### Crystals of space group C2/m that contain palladium: calculated volume per atom and Debye temperature

Using UPET at the PET-OMat-S level, I obtained the volume per atom and Debye temperature for 12 crystals of space group C2/m that contain palladium, as tabulated below.

```
crystal     volume per atom (Å³)  elastic Debye temperature (K)
Co3NiPd2O6                 10.40                            480
Sr4MnPdO6                  15.60                            414
Co5Pd3                     12.74                            399
Ni5Pd2                     12.18                            388
Fe3Ni2Pd                   12.15                            380
MnCoPd2                    14.05                            341
CuAgPd2                    15.06                            283
Li4NiPdAs4                 17.68                            273
AgAuPd2                    16.49                            235
Pd3Pt2                     15.36                            222
Na4PdPtAs4                 22.95                            184
AuPd3Sn4                   21.38                            167
```

I find the highest Debye temperature for Co3NiPd2O6 and the lowest for AuPd3Sn4, at 480 K and 167 K respectively. I observe a tendency for the volume per atom to decrease as the Debye temperature increases, with some exceptions. An exception is found for Sr4MnPdO6 and Fe3Ni2Pd: the Debye temperature of Sr4MnPdO6 is higher (414 K against 380 K), yet its volume per atom is larger (15.60 Å³ against 12.15 Å³). Likewise, the Debye temperature of Li4NiPdAs4 (273 K) is higher than that of Pd3Pt2 (222 K), while the volume per atom of Li4NiPdAs4 (17.68 Å³) is larger than that of Pd3Pt2 (15.36 Å³). The mean Debye temperature is 407 K for the 3 crystals that contain cobalt and 283 K for those that do not.